### Calculated mean nearest-neighbour distance and density for crystals of space group Cm that contain carbon

Here are 16 crystals of space group Cm that contain carbon with their mean nearest-neighbour distance and density, calculated with PBE using VASP. The mean atomic mass in the table is not a calculated result. It follows directly from the formula.

```
crystal     mean nearest-neighbour distance (Å)  mean atomic mass (u)  density (g/cm³)
Si4Ge5Sn2C                                 2.33                    60            4.551
Fe3NiC4                                    1.73                    34            6.909
Si5SnC4                                    1.87                    31            3.858
Ta5NbC2N4                                  2.10                    90           12.659
HfTiC2                                     2.21                    63            9.088
Si2Ge2SnC                                  2.15                    55            4.766
Zr2Ta4WC7                                  2.22                    84           12.040
Zr2Hf4C3N3                                 2.27                    81           10.960
Si5GeC2                                    1.93                    30            3.180
Si2Ge2PbC                                  2.22                    70            5.823
Si4GeSn4C3                                 2.07                    58            4.946
TaNb5CN2                                   2.17                    76            9.232
HfSnC2                                     2.19                    80            8.218
TaNb2C3                                    2.27                    67            9.591
WMo6C7                                     2.20                    60            9.587
GeSn3C6                                    1.78                    50            4.944
```

Crystals with a higher density mostly have a higher mean atomic mass as well, though not in every case. Compare Fe3NiC4 with Si4Ge5Sn2C. The density of Fe3NiC4 is higher (6.909 g/cm³ against 4.551 g/cm³), and still its mean atomic mass of 34 u is lower than that of Si4Ge5Sn2C, which is 60 u.

Although its atoms are heavier, Si4Ge5Sn2C comes out less dense than Fe3NiC4. Its volume per atom is 22.04 Å³, compared with 8.24 Å³ for Fe3NiC4, and that larger volume outweighs the extra mass. The 6 crystals that contain silicon have a mean density of 4.521 g/cm³, and the others one of 9.323 g/cm³.

With PBE, volumes tend to come out a little larger than measured, which makes the densities a little too low.